A table of formation energy and volume per atom for crystals that contain aluminium

We begin with a table of 18 crystals that contain aluminium and their formation energy and volume per atom. The values come from calculations with PBE, carried out in VASP 6.6.1. The column with the mean atomic mass is not calculated. Its values follow from the formula of each crystal.

```
crystal       structure  mean atomic mass (u)  formation energy (eV/atom)  volume per atom (Å³)
YAl2InO6           Imm2                  35.4                      −2.746                 10.37
SrCaAl2O6        P4/mmm                  27.8                      −2.624                 10.93
YSc4Al2N7          C2/m                  30.1                      −1.541                 11.24
YAl2N3             Pmmm                  30.8                      −1.044                 10.90
Al3Ga2InN6           Pm                  34.9                      −0.791                 11.83
Lu2CrAl3       P6_3/mmc                  80.5                      −0.360                 19.14
Al8Cu3Ir             C2                  49.9                      −0.298                 15.20
AlGa2InSbAs3       P3m1                  78.5                      −0.245                 26.75
HoAl9Ni        P6_3/mmc                  42.4                      −0.235                 17.48
Zr3Mn8Al             Cm                  61.7                      −0.205                 13.89
NbAl            WC type                  59.9                      −0.191                 17.34
Al5W             P6_322                  53.1                      −0.165                 15.46
Al2In4Sb3P3          Cm                  81.0                      −0.161                 28.88
Li2ZnAl         Heusler                  26.6                      −0.130                 15.01
MnAlNiAg           P4mm                  62.1                      −0.114                 13.96
AlNi6Sn6         P6/mmm                  84.0                      −0.112                 16.69
CrAl5              R-3c                  31.2                      −0.099                 14.78
TiAlAg             P3m1                  60.9                      −0.056                 16.91
```

Among the crystals in the table, Al2In4Sb3P3 has the largest volume per atom (28.88 Å³), and YAl2InO6 has the smallest volume per atom (10.37 Å³). There is a tendency in the table for the volume per atom to be larger where the mean atomic mass is higher. YAl2InO6 and Li2ZnAl are one example that goes against this tendency. YAl2InO6 has the higher mean atomic mass (35.4 u against 26.6 u), but its volume per atom is smaller: 10.37 Å³ against 15.01 Å³.